Comparing crystals that contain tellurium by volume per atom, band gap and density

The table below lists the volume per atom, band gap and density of 8 crystals that contain tellurium, all calculated with PBEsol+D3(BJ) in GPAW 26.7.0.

```
crystal        structure  volume per atom (Å³)  band gap (eV)  density (g/cm³)
Ga8Te2Se3S3         P3m1                 23.31           0.49            5.103
Al2Te3                R3                 29.23           0.59            4.962
Cd2TeSe            P-4m2                 29.84           0.48            6.001
Sr2TeS            P4/mmm                 30.41           1.67            4.572
ZnCd3Te4           P-43m                 31.06           0.91            6.101
MgCdTe2            P-4m2                 32.34           1.58            5.031
HgTe         zinc blende                 33.28           0.00            8.188
SrTe           rock salt                 34.46           1.45            5.185
```

No crystal in the table exceeds the band gap of Sr2TeS, at 1.67 eV, and none falls below that of HgTe, at 0.00 eV. A larger band gap mostly comes with a lower density. Compare ZnCd3Te4 with Ga8Te2Se3S3. ZnCd3Te4 has a larger band gap, 0.91 eV against 0.49 eV, and still its density, at 6.101 g/cm³, is higher than that of Ga8Te2Se3S3, at 5.103 g/cm³.